The table lists the distance to the site's neighbours, substitution energy and change in volume per atom of 10 bismuth-doped crystals that contain germanium, as calculated at the PBEsol level with the unnamed plane-wave code.

```
crystal      crystal structure                                                             defect  mean distance to neighbours (Å)  substitution energy (eV)  change in volume (%)
In2Ge2O7                  C2/m                                         Bi-doped, cell of 33 atoms                            2.089                       3.7                   2.1
BeCdGe2As4                 I-4                                         Bi-doped, cell of 40 atoms                            2.813                       1.9                   2.2
Si5Ge                    P-3m1                                         Bi-doped, cell of 48 atoms                            2.620                       1.6                   1.3
PdPtGe                      Pm                                         Bi-doped, cell of 27 atoms                            2.780                       1.4                   2.6
Zr3Ti3SiGe2              P-62m                                         Bi-doped, cell of 54 atoms                            2.882                       1.3                   1.1
SiGe                    P2_1/m  Bi-doped, +2% biaxial strain in the (001) plane, cell of 32 atoms                            2.699                       1.2                   0.6
ZnGeAs2                  I-42d                                         Bi-doped, cell of 32 atoms                            2.745                       1.2                   2.8
CdGeAs2                  I-42d                                         Bi-doped, cell of 40 atoms                            2.751                       1.1                   2.2
Ge3Sn                     P3m1                                         Bi-doped, cell of 36 atoms                            2.816                       0.9                   2.2
Ga4GeSb2Se               I-42m                                         Bi-doped, cell of 40 atoms                            2.685                       0.5                   0.6
```

Within this table, the substitution energy shows no recognisable trend with the distance to the site's neighbours. The extremes of the substitution energy are given by Bi-doped In2Ge2O7 with 3.7 eV at the upper end and by Bi-doped Ga4GeSb2Se with 0.5 eV at the lower end.

Only neutral defects are treated here, and the pure elements serve as the reservoir for exchanged atoms in the energies.